# Band gaps of crystals that contain magnesium

The band gaps in this table were calculated for 18 crystals that contain magnesium with HSE03. The calculations were run in VASP 6.6.1. Before these calculations, the structures were relaxed with PBE. The mean atomic mass is taken from the formula of each crystal, not from the calculations.

\begin{tabular}{lrrr}
\hline
crystal & structure & mean atomic mass (u) & band gap (eV) \\
\hline
MgZn3Se4 & Pm-3m & 67.0 & 0.00 \\
YMgAuPb & F-43m & 129.3 & 0.00 \\
Mg2Cd2SeS3 & Cmmm & 56.1 & 0.75 \\
MgCd3S4 & Pm-3m & 61.2 & 1.00 \\
Mg2Cd4TeS5 & P3m1 & 65.5 & 1.03 \\
SrMg2Sb2 & P-3m1 & 76.0 & 1.41 \\
MgHgS2 & P3m1 & 72.3 & 1.49 \\
MgV2SiO8 & Amm2 & 23.5 & 2.04 \\
MgZnTe2 & P-4m2 & 86.2 & 2.15 \\
SrMg2CdH8 & P-3m1 & 21.4 & 2.55 \\
MgZnSn2O6 & R3 & 42.3 & 3.32 \\
Mg2SeS & P3m1 & 39.9 & 3.54 \\
Mg2FeH6 & Fm-3m & 12.3 & 3.88 \\
MgZnGe2O6 & R3 & 33.1 & 4.28 \\
MgO & wurtzite & 20.2 & 4.75 \\
Mg2As2O7 & C2/m & 28.2 & 4.78 \\
MgO & rock salt & 20.2 & 5.89 \\
CsMgCl3 & P6\_3/mmc & 52.7 & 6.21 \\
\hline
\end{tabular}

Averaged over the 6 crystals that contain oxygen, the band gap is 4.18 eV, compared with 2.00 eV for the rest. The mean atomic mass and the band gap tend to move in opposite directions: a higher mean atomic mass usually comes with a smaller band gap.

For MgZnTe2 (mean atomic mass 86.2 u, band gap 2.15 eV) and Mg2Cd2SeS3 (mean atomic mass 56.1 u, band gap 0.75 eV), the tendency fails: the higher mean atomic mass belongs to MgZnTe2, yet its band gap is larger. A further case of this kind is CsMgCl3 compared with SrMg2CdH8. Although CsMgCl3 has the higher mean atomic mass of the two, at 52.7 u against 21.4 u, its band gap is larger, at 6.21 eV against 2.55 eV.